This table covers 12 point defects in crystals that contain hafnium. The outward shift of the neighbours, maximum shift of a host atom and defect formation energy shown for each were calculated with MACE-MPA-0, with MACE as the code.

| crystal | crystal structure | defect | mean outward shift of neighbours (Å) | max. shift of a host atom (Å) | defect formation energy (eV) |
|---|---|---|---|---|---|
| Hf3Si3N8 | R3 | Si-on-Hf antisite, cell of 28 atoms | -0.22 | 0.372 | 2.204 |
| Sr2HfTiO6 | I4/m | O vacancy (4-fold site), cell of 29 atoms | 0.05 | 0.166 | 5.885 |
| Hf3CN2 | I4/mmm | Hf vacancy (next to 4 C and 2 N), cell of 29 atoms | 0.08 | 0.111 | 4.968 |
| ZrHfTiN3 | P3m1 | N vacancy (next to 3 Ti and 3 Zr), cell of 23 atoms | 0.05 | 0.089 | 2.799 |
| Hf4Si2GeSnO16 | P-4m2 | Si-on-Hf antisite (site 3 of 3), cell of 24 atoms | -0.04 | 0.275 | 6.044 |
| Li2HfF6 | P-31m | Li vacancy, cell of 26 atoms | 0.13 | 0.154 | 5.583 |
| ZrHf2TiO8 | I-4 | Hf-on-Zr antisite, cell of 48 atoms | -0.03 | 0.029 | -0.586 |
| Zr2Hf3CN4 | Cm | Hf vacancy (site 2 of 3), cell of 29 atoms | 0.10 | 0.146 | 3.809 |
| HfSi3O8 | C2/m | O vacancy (site 3 of 3), cell of 23 atoms | -0.19 | 0.654 | 6.888 |
| Ba2HfO4 | I4/mmm | O vacancy (next to 2 Hf), cell of 34 atoms | 0.11 | 0.171 | 5.935 |
| ZrHfO4 | Pmmn | Hf-on-Zr antisite, cell of 48 atoms | -0.03 | 0.031 | -0.608 |
| Hf2CrCN2 | P3m1 | C-on-N antisite (next to 6 Hf), cell of 24 atoms | -0.01 | 0.020 | 1.419 |

Crystals with a higher defect formation energy tend to have a larger maximum shift of a host atom as well, though not in every case. The trend does not hold for the Li vacancy in Li2HfF6 and the Si-on-Hf antisite in Hf3Si3N8. The defect formation energy is 5.583 eV for the Li vacancy in Li2HfF6 and 2.204 eV for the Si-on-Hf antisite in Hf3Si3N8, while the maximum shift of a host atom is 0.154 Å for the Li vacancy in Li2HfF6, which is smaller than the 0.372 Å of the Si-on-Hf antisite in Hf3Si3N8. The C-on-N antisite in Hf2CrCN2 is another exception: its defect formation energy is higher than that of the Hf-on-Zr antisite in ZrHfO4 (1.419 eV against -0.608 eV), yet its maximum shift of a host atom is smaller (0.020 Å against 0.031 Å). The mean maximum shift of a host atom is 0.434 Å for the group of 3 crystals that contain silicon, against 0.102 Å outside that group. The maximum shift of a host atom is largest for the O vacancy in HfSi3O8 (0.654 Å) and smallest for the C-on-N antisite in Hf2CrCN2 (0.020 Å). Defect energies are given for neutral defects, with atoms exchanged with the pure elements.